This table covers 6 crystals that contain zinc. Its columns show the band gap and effective hole mass. Each value is the result of a calculation with mBEEF, done in VASP 6.6.1.

```
crystal         structure  band gap (eV)  hole mass (mₑ)
ZnAlPS                R3m          2.868             0.4
ZnGeSbP        I2_12_12_1          0.402             0.1
ZnAlSbS               R3m          0.532             0.3
ZnSiO3                R3c          4.553             2.0
MgZnSi2Sb2As2          C2          0.906             0.2
ZnBeS2              I-42d          3.952             0.6
```

At the top for effective hole mass stands ZnSiO3, with 2.0 mₑ. At the bottom stands ZnGeSbP, with 0.1 mₑ. Crystals with a larger band gap mostly have a larger effective hole mass as well. The rule is not strict, though.

Not every crystal fits. MgZnSi2Sb2As2 has a larger band gap than ZnAlSbS, 0.906 eV against 0.532 eV. Yet its effective hole mass is smaller, 0.2 mₑ against 0.3 mₑ. Split the table in two. The 3 crystals that contain antimony average 0.2 mₑ in effective hole mass, the rest 1.0 mₑ.